## Crystals that contain silicon: calculated formation energy, density and maximum atomic spin moment

Covered here: 9 crystals that contain silicon, each with its formation energy, density and maximum atomic spin moment as calculated by rev-vdW-DF2 in VASP 6.6.1.

| crystal | structure | formation energy (eV/atom) | density (g/cm³) | max. spin moment of an atom (μB) |
|---|---|---|---|---|
| MnSi | P2_13 | -0.4646 | 6.037 | 0.97 |
| CrSiS3 | R-3 | -0.7093 | 3.154 | 2.87 |
| MoSiSnO6 | R3 | -2.0163 | 5.468 | 1.63 |
| NiSiF6 | P4/mmm | -2.3944 | 2.836 | 1.06 |
| TiSi5SnC5 | P3m1 | -0.0881 | 4.099 | 0.15 |
| CrSiTe3 | R-3 | -0.1255 | 5.621 | 3.02 |
| VSi2SnC2 | P3m1 | 0.2295 | 4.978 | 1.20 |
| CrSiSe3 | R-3 | -0.4387 | 4.834 | 2.96 |
| Cr2SiPbO6 | P4mm | -1.6225 | 5.835 | 2.19 |

Between density and maximum atomic spin moment, the table shows no evident link. Mean maximum atomic spin moment: 2.76 μB for the 4 crystals that contain chromium, 1.00 μB for the others.